Calculated values of the substitution energy and change in volume per atom are presented for 8 point defects in crystals that contain gallium. The calculations were carried out with UPET at the PET-OMAD-S level.

| crystal | crystal structure | defect | substitution energy (eV) | change in volume (%) |
|---|---|---|---|---|
| AlGa3P4 | Amm2 | N-doped, cell of 32 atoms | 0.70 | -3.34 |
| Ti2GaC | P6_3/mmc | Si-doped, cell of 32 atoms | -0.26 | -0.77 |
| GaIn3As2P2 | Cm | Cd-doped, cell of 32 atoms | 0.68 | -0.21 |
| GaNiPdAs | Pmn2_1 | Pt-doped, cell of 32 atoms | -0.04 | 0.19 |
| Al4Ga3As7 | R3m | Mg-doped, cell of 42 atoms | 0.31 | 0.94 |
| AlGa3Sb4 | P-43m | In-doped, cell of 32 atoms | 0.15 | 1.13 |
| LiGaAg2 | Heusler | Sn-doped, cell of 32 atoms | -0.01 | 1.88 |
| KGa3 | F222 | Pb-doped, cell of 24 atoms | 0.51 | 4.08 |

The change in volume per atom is largest for Pb-doped KGa3, at 4.08 %, and smallest for N-doped AlGa3P4, at -3.34 %. For the crystals listed, knowledge of the substitution energy gives little indication of the change in volume per atom. Only neutral defects are considered, and their energies correspond to atoms being exchanged with the pure elements.